Table of net spin moments per atom for crystals of two elements

The table lists the net spin moments per atom of 13 crystals of two elements, calculated with PBEsol in VASP. Structures were not relaxed with the method used here but earlier, with PBE. One column is not a calculated result: the mean atomic mass, which is fixed by the formula.

```
crystal             mean atomic mass (u)  net moment per atom (μB)
Ni2O3 (R-3c)                        33.1                      0.00
Cr3Te4 (C2/m)                       95.2                      1.43
CrAu4 (I4/m)                       168.0                      0.77
CoAg (R-3m)                         83.4                      0.88
AlCo3 (Immm)                        50.9                      1.08
Co2Ir (C2/c)                       103.4                      1.12
FeNi (CsCl type)                    57.3                      1.74
Cr5Te8 (P-3m1)                      98.5                      1.10
MnPt3 (Cu3Au type)                 160.0                      1.07
FeNi (C2/m)                         57.3                      1.62
FeF3 (R-3c)                         28.2                      1.25
CoTe2 (Pnnm)                       104.7                      0.08
FeB (Pnma)                          33.3                      0.58
```

No clear connection between net spin moment per atom and mean atomic mass appears among the crystals listed. With almost equal net spin moment per atom, 1.08 μB for AlCo3 and 1.07 μB for MnPt3, the two crystals still differ clearly in mean atomic mass, 50.9 u against 160.0 u.